## Point defects in crystals that contain oxygen: calculated outward shift of the neighbours, defect formation energy and maximum shift of a host atom

We calculated the outward shift of the neighbours, defect formation energy and maximum shift of a host atom for 13 point defects in crystals that contain oxygen and collected the results in the table below. The method was PET-OMat-S, and the program was UPET 0.3.1.

```
crystal    crystal structure                                                                defect  mean outward shift of neighbours (Å)  defect formation energy (eV)  max. shift of a host atom (Å)
Al2O3                    R-3                            Al vacancy (site 3 of 3), cell of 39 atoms                                 0.125                         10.83                           0.16
CaZnO2                  P3m1                     Zn-on-Ca antisite (site 1 of 3), cell of 36 atoms                                -0.183                          2.58                           0.25
MgZn3O4                P-43m                                   Mg-on-Zn antisite, cell of 32 atoms                                -0.018                         -2.36                           0.02
TiO2                  P2_1/c                                          Ti vacancy, cell of 23 atoms                                 0.179                         14.09                           0.36
GaBO3                   R-3c                                    Ga-on-B antisite, cell of 40 atoms                                 0.273                          3.25                           0.28
Hf2SiSnO8              I-4m2                            Hf vacancy (4-fold site), cell of 23 atoms                                 0.015                         16.89                           0.25
MgCO3                   R-3c                                           C vacancy, cell of 39 atoms                                -0.067                          9.74                           0.07
MgZn2O3                P-3m1  Zn vacancy, +3% biaxial strain in the (0001) plane, cell of 23 atoms                                 0.130                          4.35                           0.15
ZnCu2O4               I4_1/a                                   Cu-on-Zn antisite, cell of 28 atoms                                -0.106                          1.84                           0.16
YTaO4                   P2/c                                           Y vacancy, cell of 23 atoms                                 0.158                         14.13                           0.29
MgZnSiO4                  Cm                            Si vacancy (site 2 of 2), cell of 27 atoms                                 0.354                         11.95                           0.67
Ga2CO                   P3m1                                           C vacancy, cell of 35 atoms                                 0.147                         -0.59                           0.45
Li2NbSbO6                R-3                                   Nb-on-Sb antisite, cell of 40 atoms                                 0.005                         -3.94                           0.02
```

When we sorted the crystals by outward shift of the neighbours, the maximum shift of a host atom mostly rose along with it: where the outward shift of the neighbours was larger, the maximum shift of a host atom was usually larger too. The trend breaks for the Nb-on-Sb antisite in Li2NbSbO6 and the Zn-on-Ca antisite in CaZnO2. Although the outward shift of the neighbours of the Nb-on-Sb antisite in Li2NbSbO6 is larger (0.005 Å, compared with -0.183 Å for the Zn-on-Ca antisite in CaZnO2), the maximum shift of a host atom of the Nb-on-Sb antisite in Li2NbSbO6 is smaller (0.02 Å, compared with 0.25 Å). The Ga-on-B antisite in GaBO3 was also an exception: its outward shift of the neighbours was larger than that of the C vacancy in Ga2CO (0.273 Å against 0.147 Å), yet its maximum shift of a host atom was smaller (0.28 Å against 0.45 Å).

All defects were treated as neutral, and their energies were given for atoms exchanged with the pure elements.